For 6 sheets that contain bromine, the minimum direct gap, mean nearest-neighbour distance, ionisation energy and electron affinity were calculated with r2SCAN+D3(BJ), using the unnamed code, and the results are collected in the following table.

```
crystal,form,minimum direct gap (eV),mean nearest-neighbour distance (Å),ionisation energy (eV),electron affinity (eV)
NbBr2O,single layer,1.3,2.224,6.0,4.82
Nb2SeS3Br4,2 layers,1.6,2.426,5.8,4.22
IrBr3,2 layers,2.0,2.492,6.0,4.00
AuBr,single layer,2.3,2.484,5.6,3.21
BiBrO,3 layers,2.9,2.607,7.4,4.80
CdBr2,"turned 180°, Br over a deeper Br",3.7,2.785,7.6,3.84
```

The ionisation energy is highest for CdBr2, at 7.6 eV, and lowest for AuBr, at 5.6 eV. On the whole, the crystals with the higher ionisation energy are also those with the larger mean nearest-neighbour distance. Compare NbBr2O with AuBr. The ionisation energy is higher for NbBr2O (6.0 eV, against 5.6 eV), while the mean nearest-neighbour distance of NbBr2O is smaller (2.224 Å, against 2.484 Å).